This file holds density of states near the Fermi level and maximum shift of a host atom for 13 carbon vacancies. The values come from r2SCAN calculations run in the unnamed code.

| crystal | crystal structure | defect | DOS within 0.4 eV of the Fermi level (states/eV per atom) | max. shift of a host atom (Å) |
|---|---|---|---|---|
| Si4GeSn2C5 | Cm | C vacancy (site 4 of 5), cell of 35 atoms | 0.03 | 1.009 |
| Si3GeSnC3 | P3m1 | C vacancy (site 1 of 3), cell of 31 atoms | 0.09 | 1.168 |
| Si3C | Imm2 | C vacancy, cell of 39 atoms | 0.10 | 1.242 |
| ThAl4C4 | I4/m | C vacancy, cell of 26 atoms | 0.14 | 0.233 |
| LaB5C | P4mm | C vacancy, cell of 55 atoms | 0.18 | 0.173 |
| ZnAl3C3 | R3m | C vacancy (next to 3 Al and 3 Zn), cell of 27 atoms | 0.21 | 0.259 |
| TiC | R-3m | C vacancy, +3% biaxial strain in the (111) plane, cell of 31 atoms | 0.22 | 0.097 |
| GePb4C3 | P-4m2 | C vacancy (site 1 of 2), cell of 31 atoms | 0.23 | 0.495 |
| Hf2Ti4C3N3 | C2 | C vacancy (site 2 of 3), cell of 35 atoms | 0.29 | 0.140 |
| Hf2Ta3Nb3C8 | Cm | C vacancy (site 5 of 8), cell of 31 atoms | 0.30 | 0.096 |
| Hf3Ti3C2N4 | Cm | C vacancy (next to 2 Hf and 4 Ti), cell of 35 atoms | 0.32 | 0.222 |
| Ti3Ta3Al2C4 | P3m1 | C vacancy (site 2 of 4), cell of 47 atoms | 0.39 | 0.060 |
| TiVRuC | P-3m1 | C vacancy (next to 6 V), cell of 31 atoms | 0.72 | 0.078 |

The highest density of states near the Fermi level belongs to the C vacancy in TiVRuC (0.72 states/eV per atom). The lowest density of states near the Fermi level belongs to the C vacancy in Si4GeSn2C5 (0.03 states/eV per atom). As a rule of thumb, a larger maximum shift of a host atom comes with a lower density of states near the Fermi level in this table. Some crystals do not follow it. Compare the C vacancy in GePb4C3 and the C vacancy in LaB5C. The C vacancy in GePb4C3 has the larger maximum shift of a host atom, 0.495 Å against 0.173 Å. But its density of states near the Fermi level is higher, 0.23 states/eV per atom against 0.18 states/eV per atom. Of the crystals listed, 5 contain titanium. On average their density of states near the Fermi level is 0.39 states/eV per atom. The other crystals average 0.16 states/eV per atom.